# Mean nearest-neighbour distance and density of crystals that contain indium

We calculated the mean nearest-neighbour distance and density of 10 crystals that contain indium with PET-OMAD-S, using UPET 0.3.1. The results are listed below. No calculation is needed for the mean atomic mass, since the formula determines it.

```
crystal	structure	mean nearest-neighbour distance (Å)	density (g/cm³)	mean atomic mass (u)
AlIn4Sb4As	P4mm	2.8939	6.605	105
ZnIn	C2/m	2.8517	7.375	90
Al2GaInSe6	R3	2.5481	5.438	71
In2CdSnAs3P	Cc	2.5754	5.430	90
Ga2InSbAsP	Cm	2.4494	5.271	80
AlGaIn6Sb4As4	Pm	2.6315	5.460	98
Ca2In2SbAs	Pm	2.8823	4.915	84
In4BiSb3	P-43m	2.8346	6.077	129
InPd2As	Pmn2_1	2.5866	9.601	101
YAlInN3	Cm	2.0232	5.325	45
```

The density is highest for InPd2As, at 9.601 g/cm³, and lowest for Ca2In2SbAs, at 4.915 g/cm³. The density and the mean atomic mass tend to rise together: a higher density usually comes with a higher mean atomic mass. ZnIn and In4BiSb3 go against this tendency. ZnIn has the higher density (7.375 g/cm³ against 6.077 g/cm³), yet its mean atomic mass is lower: 90 u against 129 u. Comparing In4BiSb3 with ZnIn, the heavier atoms point to a higher density for In4BiSb3. The larger volume per atom of In4BiSb3, 35.3 Å³ against 20.3 Å³, reverses this and makes In4BiSb3 the less dense crystal. In2CdSnAs3P and YAlInN3 share almost the same density (5.430 g/cm³ and 5.325 g/cm³). The mean atomic mass still differs clearly, 90 u for In2CdSnAs3P against 45 u for YAlInN3.